## Crystals of space group P2_12_12: calculated lattice parameter c and mean nearest-neighbour distance

This table gives the lattice parameter c and mean nearest-neighbour distance for 9 crystals of space group P2_12_12. The values come from calculations with MACE-MPA-0, done in MACE. The mean atomic mass in the table was not calculated. It is taken from the formula.

| crystal | c (Å) | mean atomic mass (u) | mean nearest-neighbour distance (Å) |
|---|---|---|---|
| SiGeO4 | 5.242 | 27.5 | 1.82 |
| ZrSiO4 | 5.381 | 30.6 | 1.82 |
| ZrTiO4 | 5.733 | 33.8 | 1.97 |
| SnSiO4 | 5.462 | 35.1 | 1.84 |
| Y4SO5 | 6.016 | 46.8 | 2.26 |
| HfTiO4 | 5.687 | 48.4 | 1.96 |
| Y4S5O | 6.563 | 53.2 | 2.52 |
| HfSnO4 | 5.779 | 60.2 | 2.05 |
| HfO2 | 4.927 | 70.2 | 2.06 |

The mean nearest-neighbour distance and the mean atomic mass tend to rise together. Where the mean nearest-neighbour distance is larger, the mean atomic mass is mostly higher too. Compare Y4SO5 with HfSnO4. The mean nearest-neighbour distance is larger for Y4SO5 (2.26 Å) than for HfSnO4 (2.05 Å). Still, the mean atomic mass of Y4SO5 is lower, at 46.8 u against 60.2 u.